### Defect formation energy, maximum shift of a host atom and outward shift of the neighbours in zinc vacancies in crystals that contain oxygen

Calculations with SevenNet-l3i5+D3(BJ) in SevenNet give the defect formation energy, maximum shift of a host atom and outward shift of the neighbours of the 9 zinc vacancies in crystals that contain oxygen shown in the table.

```
crystal,crystal structure,defect,defect formation energy (eV),max. shift of a host atom (Å),mean outward shift of neighbours (Å)
ScZnInO4,R3m,"Zn vacancy, cell of 27 atoms",5.442,0.230,0.2
Mg3ZnS3O,Amm2,"Zn vacancy, cell of 31 atoms",2.886,0.225,0.0
Mg2ZnCdO4,Pmm2,"Zn vacancy, cell of 31 atoms",3.635,0.223,0.2
MgZnO2,P-4m2,"Zn vacancy, cell of 31 atoms",5.862,0.199,0.2
MgZn4O5,Cm,"Zn vacancy (site 3 of 4), cell of 29 atoms",5.648,0.196,0.2
ZnO,zinc blende,"Zn vacancy, cell of 31 atoms",5.454,0.150,0.2
ZnN2O6,Pa-3,"Zn vacancy, cell of 35 atoms",4.665,0.144,0.1
Zn2Al3GaO8,R-3m,"Zn vacancy, cell of 27 atoms",6.410,0.088,0.1
ZnGa2O4,spinel,"Zn vacancy, cell of 27 atoms",6.629,0.087,0.1
```

In most cases the maximum shift of a host atom is smaller where the defect formation energy is higher. Although the defect formation energy of the Zn vacancy in MgZnO2 is higher than that of the Zn vacancy in ZnN2O6 (5.862 eV against 4.665 eV), its maximum shift of a host atom is larger (0.199 Å against 0.144 Å).

The comparison of the Zn vacancy in ScZnInO4 with the Zn vacancy in Mg2ZnCdO4 also runs counter to the tendency. The defect formation energy of the Zn vacancy in ScZnInO4 is higher (5.442 eV against 3.635 eV), while its maximum shift of a host atom (0.230 Å) is larger than that of the Zn vacancy in Mg2ZnCdO4 (0.223 Å). The defect formation energy of the Zn vacancy in ScZnInO4 (5.442 eV) is close to that of the Zn vacancy in ZnO (5.454 eV), while the maximum shift of a host atom is 0.230 Å and 0.150 Å respectively. The defect formation energy averages 4.508 eV among the 4 crystals that contain magnesium and 5.720 eV among the rest. Among these crystals the defect formation energy is highest for the Zn vacancy in ZnGa2O4 (6.629 eV) and lowest for the Zn vacancy in Mg3ZnS3O (2.886 eV).